Calculations with PBEsol in GPAW supply the density of states near the Fermi level and defect formation energy of 10 point defects in crystals that contain ruthenium, and these values make up the table below.

```
crystal      crystal structure                                                       defect  DOS within 0.4 eV of the Fermi level (states/eV per atom)  defect formation energy (eV)
TaCo2Ru                 P4/mmm                          Ru-on-Ta antisite, cell of 32 atoms                                                      1.081                           1.7
AlRu                 CsCl type                          Ru-on-Al antisite, cell of 32 atoms                                                      0.818                           3.6
Al4Ir2Ru2Mo               P3m1  Ru-on-Ir antisite (next to 7 Al and 1 Ru), cell of 36 atoms                                                      0.743                           1.2
FeRu2Sn                Heusler                          Fe-on-Ru antisite, cell of 32 atoms                                                      0.731                           0.1
TiNbRu2                 P4/mmm                                 Ru vacancy, cell of 31 atoms                                                      0.693                           1.3
YRu2Si2                 I4/mmm                                 Si vacancy, cell of 24 atoms                                                      0.673                           4.7
Al2CoRu                 P4/mmm                                 Co vacancy, cell of 31 atoms                                                      0.639                           1.5
PtRuO4                    Cmmm                                 Pt vacancy, cell of 23 atoms                                                      0.551                           2.2
Al2NiRu                 P4/mmm                          Ni-on-Al antisite, cell of 32 atoms                                                      0.465                           1.7
Al2CuRu                   Amm2   Ru vacancy (next to 8 Al, 3 Cu and 3 Ru), cell of 23 atoms                                                      0.354                           1.7
```

The highest density of states near the Fermi level in the table belongs to the Ru-on-Ta antisite in TaCo2Ru (1.081 states/eV per atom), the lowest to the Ru vacancy in Al2CuRu (0.354 states/eV per atom). No clear tendency links the defect formation energy with the density of states near the Fermi level in this set of crystals. The energies quoted are those of neutral defects, for atoms exchanged with the pure elements.